# Calculated maximum zone-centre phonon frequency without LO shift, minimum optical phonon frequency and volume per atom for crystals that contain zinc

For this table I ran CP2K with PBE+D3 on 13 crystals that contain zinc and took their maximum zone-centre phonon frequency without LO shift, minimum optical phonon frequency and volume per atom from the output.

```json
[
  {"crystal": "ZnSiN2 (P3m1)", "max. phonon at Γ, no LO shift (cm⁻¹)": 1001.9, "min. optical phonon at Γ (cm⁻¹)": 156, "volume per atom (Å³)": 10.631},
  {"crystal": "ZnGeN2 (P3m1)", "max. phonon at Γ, no LO shift (cm⁻¹)": 727.9, "min. optical phonon at Γ (cm⁻¹)": 116, "volume per atom (Å³)": 11.941},
  {"crystal": "ZnSnSeC (I2_12_12_1)", "max. phonon at Γ, no LO shift (cm⁻¹)": 568.3, "min. optical phonon at Γ (cm⁻¹)": 74, "volume per atom (Å³)": 19.725},
  {"crystal": "ZnIn2S4 (I-4)", "max. phonon at Γ, no LO shift (cm⁻¹)": 326.6, "min. optical phonon at Γ (cm⁻¹)": 84, "volume per atom (Å³)": 23.779},
  {"crystal": "CdZnS2 (P3m1)", "max. phonon at Γ, no LO shift (cm⁻¹)": 323.8, "min. optical phonon at Γ (cm⁻¹)": 85, "volume per atom (Å³)": 22.459},
  {"crystal": "Zn4P2S (P4/mmm)", "max. phonon at Γ, no LO shift (cm⁻¹)": 314.4, "min. optical phonon at Γ (cm⁻¹)": -173, "volume per atom (Å³)": 17.731},
  {"crystal": "ZnAlC (half-Heusler)", "max. phonon at Γ, no LO shift (cm⁻¹)": 248.1, "min. optical phonon at Γ (cm⁻¹)": 162, "volume per atom (Å³)": 12.171},
  {"crystal": "ZnTe (P6_3mc)", "max. phonon at Γ, no LO shift (cm⁻¹)": 209.6, "min. optical phonon at Γ (cm⁻¹)": -46, "volume per atom (Å³)": 28.784},
  {"crystal": "ZnHgTeSe (R3m)", "max. phonon at Γ, no LO shift (cm⁻¹)": 174.9, "min. optical phonon at Γ (cm⁻¹)": -45, "volume per atom (Å³)": 29.048},
  {"crystal": "ZnHg2Te3 (I-4m2)", "max. phonon at Γ, no LO shift (cm⁻¹)": 171.4, "min. optical phonon at Γ (cm⁻¹)": 15, "volume per atom (Å³)": 33.221},
  {"crystal": "Zn4Bi2S (P4/mmm)", "max. phonon at Γ, no LO shift (cm⁻¹)": 169.2, "min. optical phonon at Γ (cm⁻¹)": -220, "volume per atom (Å³)": 24.649},
  {"crystal": "ZnPbTe2 (P3m1)", "max. phonon at Γ, no LO shift (cm⁻¹)": 167.5, "min. optical phonon at Γ (cm⁻¹)": -32, "volume per atom (Å³)": 36.676},
  {"crystal": "Sr2Zn4InTl (R-3m)", "max. phonon at Γ, no LO shift (cm⁻¹)": 151.3, "min. optical phonon at Γ (cm⁻¹)": 47, "volume per atom (Å³)": 23.282}
]
```

As far as I can see, maximum zone-centre phonon frequency without LO shift tends to drop as volume per atom rises in this set. An exception I noticed is ZnHgTeSe: its volume per atom of 29.048 Å³ is above the 23.282 Å³ of Sr2Zn4InTl, but its maximum zone-centre phonon frequency without LO shift, 174.9 cm⁻¹, is higher than the 151.3 cm⁻¹ I get for Sr2Zn4InTl. If you see a negative frequency in the table, please read it as an imaginary one. I take that as a sign that the structure is not stable in this form. One caveat: calculations of this sort cannot confirm that every crystal here can be made, and some are only known on paper.